**Minimum direct gap, ionisation energy and electron affinity of films with (100) faces that contain oxygen from calculation**

Here we gather the calculated minimum direct gap, ionisation energy and electron affinity of 11 films with (100) faces that contain oxygen. Every value was obtained with PBE using SIESTA. It should be kept in mind that the geometries come from a prior relaxation with PBEsol.

```
crystal         crystal structure                     film  minimum direct gap (eV)  ionisation energy (eV)  electron affinity (eV)
LaClO(100)                 P4/nmm                    6.1 Å                      4.2                     5.1                    1.10
HfO2(100)                  rutile                   12.0 Å                      4.1                     7.6                    3.54
Y2O3(100)                    C2/m                   18.2 Å                      3.8                     5.0                    1.18
Sc2O3(100)                   C2/m                   11.3 Å                      3.7                     6.3                    2.56
GaPO4(100)                    I-4                    7.4 Å                      3.2                     8.5                    5.26
SrLaGaO4(100)                I4mm                    9.6 Å                      2.7                     4.2                    1.56
SrCaTi2O6(100)              I-42m                   10.8 Å                      2.6                     6.1                    3.48
ScGa2InO6(100)                  –  13 Å, Sc at the surface                      2.4                     6.3                    3.93
TiWO5(100)                 Pmn2_1                    5.7 Å                      2.3                     6.8                    5.15
Ga2O3(100)                   C2/m                   11.9 Å                      2.2                     7.0                    4.83
GaInO3(100)                  C2/m                   19.1 Å                      1.8                     6.6                    4.83
```

The two ends of the table in ionisation energy are GaPO4(100), with 8.5 eV, and SrLaGaO4(100), with 4.2 eV, the former having the highest ionisation energy and the latter the lowest ionisation energy. Crystals with a larger electron affinity tend to have a higher ionisation energy as well, although this is a tendency rather than a strict rule. GaInO3(100) and HfO2(100) run against this tendency. GaInO3(100) has the larger electron affinity (4.83 eV against 3.54 eV), while its ionisation energy of 6.6 eV is lower than the 7.6 eV of HfO2(100).